**Crystals of space group F-43m: lattice parameter a and formation energy**

Below, lattice parameter a and formation energy for 16 crystals of space group F-43m. All of it was calculated in SIESTA at the vdW-DF-cx level.

```
crystal     a (Å)  formation energy (eV/atom)
TiAl2Ru     6.130                     -0.5568
TaRuWMo     6.296                     -0.0929
TaRhWMo     6.310                     -0.0376
HfAl2Ru     6.311                     -0.4831
TaIrWMo     6.320                     -0.0925
LiZrAlPd    6.337                     -0.6145
ZrAl2Ru     6.337                     -0.5203
NaLaMgMoO6  7.835                     -2.7942
KLaMgMoO6   7.888                     -2.8431
RbLaMgMoO6  7.946                     -2.8104
LaMgTlMoO6  7.955                     -2.5944
ZnAl4CdO8   8.302                     -2.6998
Mg4SiSnO8   8.439                     -2.6180
Zn4SiSnO8   8.467                     -1.8069
ZnGa4CdO8   8.565                     -1.8732
Sc4ZnCdO8   8.873                     -3.1353
```

As the lattice parameter a goes up, the formation energy mostly goes down. The trend fails for ZnGa4CdO8 and KLaMgMoO6. ZnGa4CdO8 leads in lattice parameter a, 8.565 Å to 7.888 Å, and yet its formation energy of -1.8732 eV/atom is higher than the -2.8431 eV/atom of KLaMgMoO6. The lattice parameter a spans from TiAl2Ru, at 6.130 Å, to Sc4ZnCdO8, at 8.873 Å.